Gap between filled and empty levels, distance to the site's neighbours and change in volume per atom of sulfur-doped crystals

The gap between filled and empty levels, distance to the site's neighbours and change in volume per atom of 11 sulfur-doped crystals are collected here. Each value is the result of a calculation with r2SCAN in the unnamed plane-wave code.

```
crystal,crystal structure,defect,gap between filled and empty levels (eV),mean distance to neighbours (Å),change in volume (%)
Li7TaO6,R3,"S-doped, cell of 56 atoms",4.17,2.30,3.5
Al5GaAs6,Pmm2,"S-doped, cell of 48 atoms",0.00,2.48,-0.4
MgZn5O6,P3m1,"S-doped, cell of 36 atoms",1.43,2.25,3.0
Sc2Ge2O7,C2/m,"S-doped, cell of 33 atoms",4.21,2.11,1.8
Sr3Al2O6,I4/mmm,"S-doped, cell of 44 atoms",2.00,2.22,3.8
GaCuO2,Pna2_1,"S-doped, cell of 32 atoms",0.29,2.20,3.4
ScInN2,Pmn2_1,"S-doped, cell of 32 atoms",0.00,2.49,3.9
KNbO3,P4mm,"S-doped, cell of 40 atoms",1.32,2.34,3.5
GeSb2Te4,R3m,"S-doped, cell of 28 atoms",0.28,2.68,-0.9
ZnGeO3,R3c,"S-doped, cell of 40 atoms",1.76,2.19,3.7
Al4Bi2O9,Pbam,"S-doped, cell of 30 atoms",2.89,2.31,4.1
```

Where the distance to the site's neighbours is larger, the gap between filled and empty levels is mostly smaller. S-doped Al4Bi2O9 and S-doped GaCuO2 go against this. Although S-doped Al4Bi2O9 has the larger distance to the site's neighbours of the two (2.31 Å and 2.20 Å), its gap between filled and empty levels of 2.89 eV is larger than the 0.29 eV of S-doped GaCuO2. The 8 crystals that contain oxygen have a mean gap between filled and empty levels of 2.26 eV. For the others, the mean is 0.09 eV.